## Crystals that contain erbium: net spin moment per atom outside the frozen 4f shells and formation energy

The table below lists the net spin moment per atom outside the frozen 4f shells and formation energy of 15 crystals that contain erbium. All values were calculated with PBE+U using VASP 6.6.1.

```
crystal        structure  net moment per atom, without frozen 4f (μB)  formation energy (eV/atom)
ErCrTeO6           P-31c                                         0.33                      -2.550
ErNiO3              Pnma                                         0.20                      -2.533
GdEr2Al2            Pnnm                                         0.00                      -0.312
Er2V2O7            Fd-3m                                         0.18                      -3.256
EuEr4Zn15           R-3m                                         0.37                      -0.209
Li20Gd2ErAs6       Fm-3m                                         0.00                      -0.410
Gd2Er4Zn2Si7        C2/m                                         1.01                      -0.624
BaErFe4O7             P1                                         0.08                      -2.269
GdErV2Mn2           C2/m                                         1.07                       0.150
GdErAl6              R3m                                         0.29                      -0.412
BaErVO4       P2_12_12_1                                         0.29                      -3.072
TbErFe2O6             P1                                         0.00                      -2.886
Sr4Er2Co6O13        Fmmm                                         0.00                      -2.351
EuErLuO4            Pnma                                         1.00                      -3.798
Gd2ErAl9Pt2         Immm                                         1.03                      -0.682
```

In this table the net spin moment per atom outside the frozen 4f shells and the formation energy show no clear relation to each other. Although Gd2Er4Zn2Si7 and EuErLuO4 differ little in net spin moment per atom outside the frozen 4f shells (1.01 μB against 1.00 μB), their formation energies are clearly apart: -0.624 eV/atom against -3.798 eV/atom.